### Formation energy and volume per atom of crystals of space group P3m1

Using UPET with PET-OMat-S, the formation energy and volume per atom were calculated for 7 crystals of space group P3m1. The table shows the results.

```
crystal,formation energy (eV/atom),volume per atom (Å³)
Al2InAsP2,-0.4232,23.476
Si2Ge5Sn,0.0591,24.338
NiCuSn,0.2389,15.989
EuSnN2,-0.3610,18.474
Ge11Pb5,0.2157,29.852
ZrHfTi2W8,-0.0237,17.988
Al2In2As3N,-0.2219,22.834
```

Of all the crystals listed, Ge11Pb5 has the largest volume per atom (29.852 Å³) and NiCuSn the smallest (15.989 Å³). The formation energy and the volume per atom show no clear relation in this table.